The table lists maximum atomic spin moment, substitution energy and maximum gap near the Fermi level for 8 titanium-doped crystals. All values were calculated with PBE in GPAW.

```
crystal     crystal structure                             defect  max. spin moment of an atom (μB)  substitution energy (eV)  max. gap near the Fermi level (eV)
Cs2AgBiCl6              Fm-3m         Ti-doped, cell of 40 atoms                              0.79                     −2.03                                 1.6
CrCl3                       –  Ti-doped, sheet, cell of 32 atoms                              2.76                     −1.77                                 1.3
NaCrSe2                  R-3m         Ti-doped, cell of 28 atoms                              2.85                     −1.17                                 0.8
Na3ScCl6               P2_1/c         Ti-doped, cell of 40 atoms                              0.78                      2.34                                 2.8
Y2O3                     Ia-3         Ti-doped, cell of 40 atoms                              0.73                      2.62                                 3.4
La2O3                    Ia-3         Ti-doped, cell of 40 atoms                              0.69                      2.80                                 3.1
YAlO3                    Imma         Ti-doped, cell of 40 atoms                              0.80                      3.33                                 2.8
BN                   wurtzite         Ti-doped, cell of 48 atoms                              0.68                      5.49                                 3.1
```

Ti-doped Y2O3 has the largest maximum gap near the Fermi level in the table, at 3.4 eV. Ti-doped NaCrSe2 has the smallest, at 0.8 eV. A tendency is seen: as the maximum gap near the Fermi level rises, the maximum atomic spin moment mostly falls.

Against this trend, the maximum atomic spin moment of Ti-doped Y2O3 (0.73 μB) is larger than that of Ti-doped BN (0.68 μB), even though the maximum gap near the Fermi level of Ti-doped Y2O3 (3.4 eV) is larger than that of Ti-doped BN (3.1 eV). The mean maximum gap near the Fermi level is 3.1 eV for the 3 crystals that contain oxygen and 1.9 eV for all others.